**Degree of spin polarisation near the Fermi level, net spin moment per atom and Fermi velocity across a set of crystals that contain manganese**

The workflow computed degree of spin polarisation near the Fermi level, net spin moment per atom and Fermi velocity for 6 crystals that contain manganese. It used r2SCAN as the method and the unnamed code as the program. The results are collected in the following table. Before these calculations, the structures had been relaxed with PBE. Mean atomic masses are taken from the chemical formulas. They are not outputs of the calculations.

```json
[
  {"crystal": "MnAl2Co", "structure": "P4/mmm", "degree of spin polarisation (%)": 8.41, "mean atomic mass (u)": 42, "net moment per atom (μB)": 0.6, "mean Fermi velocity (×10⁵ m/s)": 5.012},
  {"crystal": "MnAl2Cu", "structure": "P4/mmm", "degree of spin polarisation (%)": 15.31, "mean atomic mass (u)": 43, "net moment per atom (μB)": 0.7, "mean Fermi velocity (×10⁵ m/s)": 5.597},
  {"crystal": "MnFe2Co", "structure": "P2/m", "degree of spin polarisation (%)": 38.27, "mean atomic mass (u)": 56, "net moment per atom (μB)": 2.6, "mean Fermi velocity (×10⁵ m/s)": 3.650},
  {"crystal": "MnCo2Pd", "structure": "P4mm", "degree of spin polarisation (%)": 50.70, "mean atomic mass (u)": 70, "net moment per atom (μB)": 2.0, "mean Fermi velocity (×10⁵ m/s)": 3.593},
  {"crystal": "MnRu3", "structure": "Cmmm", "degree of spin polarisation (%)": 9.73, "mean atomic mass (u)": 90, "net moment per atom (μB)": 1.4, "mean Fermi velocity (×10⁵ m/s)": 4.942},
  {"crystal": "TaMn", "structure": "Cmmm", "degree of spin polarisation (%)": 8.32, "mean atomic mass (u)": 118, "net moment per atom (μB)": 0.9, "mean Fermi velocity (×10⁵ m/s)": 4.160}
]
```

The degree of spin polarisation near the Fermi level and the net spin moment per atom mostly rise together. Where the degree of spin polarisation near the Fermi level is higher, the net spin moment per atom is usually larger too. MnAl2Co and TaMn are an example of an exception. Although the degree of spin polarisation near the Fermi level of MnAl2Co is higher, at 8.41 % against 8.32 %, its net spin moment per atom is smaller, at 0.6 μB against 0.9 μB. Of all crystals in the table, MnCo2Pd has the highest degree of spin polarisation near the Fermi level, with 50.70 %. TaMn has the lowest, with 8.32 %.